Below are the refractive index, mean nearest-neighbour distance, static permittivity and maximum zone-centre phonon frequency without LO shift of 12 crystals of four elements, all calculated with PBEsol in VASP 6.6.1.

\begin{tabular}{lrrrr}
\hline
crystal & long-wavelength refractive index & mean nearest-neighbour distance (Å) & static relative permittivity & max. phonon at Γ, no LO shift (cm⁻¹) \\
\hline
La2CdSiO6 (R-3) & 2.21 & 1.96 & 26.1 & 713.39 \\
Ba3HfSn2O9 (P-3m1) & 2.15 & 2.24 & 24.0 & 782.62 \\
Hf2SiGeO8 (P2/m) & 2.12 & 1.89 & 22.5 & 858.34 \\
YScAl2O6 (P-3m1) & 2.00 & 1.92 & 17.1 & 813.97 \\
ZrHfGe2O8 (Cm) & 2.02 & 1.87 & 12.5 & 878.98 \\
ScGaIn2N4 (P-42m) & 2.67 & 2.03 & 12.5 & 628.39 \\
Sr2CdSe2F2 (P-4m2) & 2.25 & 2.55 & 11.8 & 300.14 \\
CsLaMoO5 (P4/nmm) & 1.90 & 2.07 & 11.3 & 869.39 \\
ZnCdC2O6 (R-3) & 1.86 & 1.48 & 9.8 & 1395.15 \\
K2ZnC2O6 (R-3m) & 1.69 & 1.63 & 8.7 & 1401.40 \\
HfGeN2O (Cc) & 2.04 & 1.83 & 7.5 & 850.81 \\
CsAlMo2O8 (P-3m1) & 1.72 & 1.89 & 6.4 & 995.77 \\
\hline
\end{tabular}

Broadly speaking, a crystal with a higher maximum zone-centre phonon frequency without LO shift has a lower refractive index, but the pattern is not strict. Hf2SiGeO8 doesn't follow this. Its maximum zone-centre phonon frequency without LO shift is higher than that of YScAl2O6 (858.34 cm⁻¹ against 813.97 cm⁻¹), yet its refractive index, 2.12, is higher than the 2.00 of YScAl2O6. In terms of maximum zone-centre phonon frequency without LO shift, the range runs from 300.14 cm⁻¹ for Sr2CdSe2F2 up to 1401.40 cm⁻¹ for K2ZnC2O6.